Calculations with PBE in Quantum ESPRESSO 7.5 supplied the density of states near the Fermi level and Fermi velocity shown here for 7 crystals of space group P4/nmm. Geometries come from an earlier relaxation with r2SCAN. The mean atomic mass needs no calculation beyond the formula itself.

| crystal | DOS within 0.2 eV of the Fermi level (states/eV per atom) | mean atomic mass (u) | mean Fermi velocity (×10⁵ m/s) |
|---|---|---|---|
| TiCu | 0.621 | 56 | 3.802 |
| ZrTl | 1.190 | 148 | 3.073 |
| ZrCu | 0.604 | 77 | 4.819 |
| LiZr | 0.718 | 49 | 2.583 |
| ZrAg | 0.579 | 100 | 4.645 |
| CuW | 0.559 | 124 | 4.089 |
| CuMo | 0.617 | 80 | 4.105 |

Values of density of states near the Fermi level range from 0.559 states/eV per atom for CuW up to 1.190 states/eV per atom for ZrTl. In general, a higher density of states near the Fermi level goes with a lower Fermi velocity in this table. ZrCu and CuW run against this tendency: ZrCu has the higher density of states near the Fermi level of the two (0.604 states/eV per atom against 0.559 states/eV per atom), yet its Fermi velocity is higher (4.819 ×10⁵ m/s against 4.089 ×10⁵ m/s). Crystals that contain copper, 4 in all, reach a mean density of states near the Fermi level of 0.600 states/eV per atom. The remaining ones come to 0.829 states/eV per atom.